**Minimum direct gap and layer spacing, sheets that contain sulfur**

Calculated minimum direct gap and layer spacing of 20 sheets that contain sulfur. Method rev-vdW-DF2, program Quantum ESPRESSO 7.5.

| crystal | form | minimum direct gap (eV) | layer spacing (Å) |
|---|---|---|---|
| SnBiSbS4 | 2 layers | 0.582 | 12.660 |
| GeBiSbS4 | 2 layers | 0.576 | 12.398 |
| Bi3SbTe4S2 | 2 layers | 0.547 | 10.006 |
| Bi2S3 | 2 layers | 0.730 | 9.291 |
| In2SeS | turned 180°, S over Se | 1.216 | 9.047 |
| GaInSeS | 2 layers | 1.163 | 8.151 |
| MoSeS | turned 180°, S over Se | 0.965 | 6.920 |
| Mo4Se5S3 | 2 layers | 1.452 | 6.464 |
| WS2 | turned 180°, S over W | 1.847 | 6.231 |
| MoS2 | 4 layers | 1.688 | 6.187 |
| WMoS4 | 2 layers | 1.652 | 6.180 |
| ZrHf2Se5S | 2 layers | 0.649 | 6.158 |
| ZrHfSe3S | 3 layers | 0.457 | 6.138 |
| TiS2 | 2 layers | 0.877 | 6.072 |
| ZrS2 | 4 layers | 1.577 | 5.830 |
| WS3 | 3 layers | 0.979 | 5.732 |
| PtSnSe2S2 | 3 layers | 1.110 | 5.648 |
| PtSnS4 | 2 layers | 1.215 | 5.593 |
| PtSeS | 3 layers | 0.664 | 5.084 |
| PdS2 | 4 layers | 0.904 | 3.739 |

No clear link between minimum direct gap and layer spacing appears here.